# Electron affinity, mean nearest-neighbour distance and minimum direct gap across a set of films that contain tantalum

The table lists the electron affinity, mean nearest-neighbour distance and minimum direct gap of 8 films that contain tantalum, all calculated with PBE in SIESTA 5.4.2.

```
crystal           crystal structure                    film  electron affinity (eV)  mean nearest-neighbour distance (Å)  minimum direct gap (eV)
Ta3In3Se4O8(001)                  –  8 Å, Se at the surface                   5.569                                2.114                    0.833
TaInO4(001)                       –   8 Å, O at the surface                   4.222                                1.946                    2.306
Ta2O5(010)                     Pmmn                   6.6 Å                   3.538                                1.937                    2.840
LiTaO3(11-20)                   R3c                  10.3 Å                   3.366                                1.910                    3.381
TaAlO4(001)                    C2/m                  18.6 Å                   3.071                                1.882                    3.874
BaTa2O6(100)                   Pbam                  12.2 Å                   3.045                                2.014                    3.257
Ta2ZnO6(001)                     C2                  17.5 Å                   1.933                                1.884                    3.909
Ba2LaTaO6(010)                 C2/m                   6.1 Å                   1.595                                2.154                    2.637
```

The largest mean nearest-neighbour distance belongs to Ba2LaTaO6(010), at 2.154 Å, and the smallest mean nearest-neighbour distance to TaAlO4(001), at 1.882 Å. Mean nearest-neighbour distance and minimum direct gap roughly move against each other: where the mean nearest-neighbour distance is larger, the minimum direct gap is mostly smaller. The trend fails for BaTa2O6(100) and TaInO4(001). BaTa2O6(100) leads in mean nearest-neighbour distance, 2.014 Å to 1.946 Å, and yet its minimum direct gap of 3.257 eV is larger than the 2.306 eV of TaInO4(001).